## Computed volume per atom, density and density of states near the Fermi level of crystals of space group C2/m that contain molybdenum

Below are volume per atom, density and density of states near the Fermi level of 16 crystals of space group C2/m that contain molybdenum, calculated with PBEsol using GPAW 26.7.0.

\begin{tabular}{lrrr}
\hline
crystal & volume per atom (Å³) & density (g/cm³) & DOS within 0.2 eV of the Fermi level (states/eV per atom) \\
\hline
Al6FeMo & 14.196 & 4.587 & 0.55 \\
CrMoB8 & 7.855 & 4.956 & 0.10 \\
MoP2 & 14.323 & 6.102 & 0.22 \\
MoSiGe & 14.072 & 7.736 & 0.13 \\
NbMo2Se4 & 18.258 & 7.804 & 0.56 \\
Ga6FeMo & 14.618 & 8.096 & 0.54 \\
W2MoSi6 & 13.382 & 8.715 & 0.09 \\
In6FeMo & 19.614 & 8.897 & 0.58 \\
Hf2TiMoC4 & 11.086 & 10.276 & 0.34 \\
In2WMoAs2 & 17.467 & 10.446 & 0.72 \\
WMo3N4 & 9.804 & 11.172 & 0.44 \\
W2Mo5 & 15.421 & 13.036 & 0.57 \\
W3Mo5 & 15.463 & 13.843 & 0.52 \\
WMo & 15.509 & 14.978 & 0.54 \\
Ta2WMo2 & 16.204 & 15.118 & 0.50 \\
W5Mo & 15.633 & 17.972 & 0.49 \\
\hline
\end{tabular}

Density of states near the Fermi level ranges from 0.09 states/eV per atom for W2MoSi6 up to 0.72 states/eV per atom for In2WMoAs2. Crystals with a larger volume per atom mostly have a higher density of states near the Fermi level as well. W5Mo and Al6FeMo go against this: W5Mo has the larger volume per atom of the two (15.633 Å³ against 14.196 Å³), yet its density of states near the Fermi level is lower, 0.49 states/eV per atom against 0.55 states/eV per atom.